Data brief on films with (11-20) faces: electron affinity, ionisation energy and band gap

Below are the electron affinity, ionisation energy and band gap of 11 films with (11-20) faces, each calculated with optB88-vdW using SIESTA. I used structures that had already been relaxed with PBE.

```
crystal,crystal structure,film,electron affinity (eV),ionisation energy (eV),band gap (eV)
Si5Ge(11-20),P3m1,"3.9 Å, H-capped",3.1,5.3,2.22
Al2Ga3P5(11-20),R3m,3.9 Å,3.7,5.8,2.08
Cd2TeSe(11-20),R3m,4.5 Å,3.6,5.7,2.07
AlGa2SbAs2(11-20),P3m1,4.2 Å,3.7,5.2,1.55
LiGaSe2(11-20),R3m,8.1 Å,4.5,5.8,1.34
ZnSiN2(11-20),R3m,9.2 Å,4.4,5.6,1.24
Ga2SbAs(11-20),R3m,4.2 Å,3.8,5.1,1.23
Al5Sb2P3(11-20),R3m,8.2 Å,4.2,5.1,0.96
SrZn2As2(11-20),P-3m1,8.5 Å,3.0,4.0,0.92
GaInAs2(11-20),P3m1,6.3 Å,4.4,5.3,0.90
Sb(11-20),R-3m,6.6 Å,4.4,4.8,0.39
```

The 4 crystals that contain arsenic have a mean ionisation energy of 4.9 eV. The others average 5.4 eV. Where the ionisation energy is higher, the band gap is usually larger too. LiGaSe2(11-20) and Si5Ge(11-20) do not fit the tendency. With 5.8 eV against 5.3 eV, LiGaSe2(11-20) has the higher ionisation energy, while its band gap of 1.34 eV is smaller than the 2.22 eV of Si5Ge(11-20).